### Crystals of space group R-3 that contain oxygen, calculated band gap and density

We calculated the band gap and density of 18 crystals of space group R-3 that contain oxygen with PBE, using SIESTA 5.4.2. The results are collected in the table. With PBE, calculated band gaps usually come out smaller than measured values.

| crystal | band gap (eV) | density (g/cm³) |
|---|---|---|
| Na2TaNbO6 | 2.126 | 5.648 |
| TiCrO3 | 0.000 | 4.827 |
| Li2NbSbO6 | 2.257 | 4.880 |
| VMnO3 | 0.000 | 4.909 |
| Cd2SiGeO6 | 1.275 | 6.809 |
| Li2TaSbO6 | 2.508 | 6.281 |
| CaZnC2O6 | 4.051 | 3.367 |
| HfMoH2O6 | 1.446 | 6.720 |
| Li2NbBiO6 | 0.906 | 5.723 |
| CdSnO3 | 0.709 | 6.723 |
| MgSnO3 | 2.202 | 5.279 |
| La2AlNiO6 | 0.000 | 6.664 |
| LiCoPO4 | 0.298 | 3.320 |
| KSbO3 | 2.265 | 4.205 |
| Si3GeO8 | 2.130 | 4.937 |
| La2TiZnO6 | 3.149 | 6.402 |
| Hf3GeO8 | 3.464 | 9.203 |
| Ir3RuO8 | 0.000 | 11.292 |

The density ranged from 3.320 g/cm³ for LiCoPO4 to 11.292 g/cm³ for Ir3RuO8. Sorting the crystals by band gap did not bring the density into any clear order.